### Crystals that contain silver, with basal-plane Drude plasma energy and volume per atom

Below are 8 crystals that contain silver, each with its basal-plane Drude plasma energy and volume per atom as calculated with PBE in VASP.

| crystal | structure | basal-plane Drude plasma energy (eV) | volume per atom (Å³) |
|---|---|---|---|
| NiAgRu2 | P4mm | 6.15 | 14.1 |
| NiAgPt2 | P4/mmm | 6.22 | 15.0 |
| CuAgIrMo | P3m1 | 6.35 | 15.2 |
| Al3NiAg | R3m | 6.66 | 15.4 |
| AlAgPtIr | P4mm | 6.09 | 15.5 |
| NiAg3 | I4/mmm | 5.25 | 16.0 |
| AgW4 | I4/m | 4.17 | 16.5 |
| Ti2Ag | I4/mmm | 3.56 | 17.3 |

The basal-plane Drude plasma energy ranges from 3.56 eV for Ti2Ag up to 6.66 eV for Al3NiAg. Crystals with a higher basal-plane Drude plasma energy mostly have a smaller volume per atom. Al3NiAg and NiAgRu2 go against this. Al3NiAg has the higher basal-plane Drude plasma energy, 6.66 eV to 6.15 eV, while its volume per atom of 15.4 Å³ is larger than the 14.1 Å³ of NiAgRu2. Split the table: 4 crystals contain nickel. Their mean basal-plane Drude plasma energy is 6.07 eV, against 5.04 eV for the rest.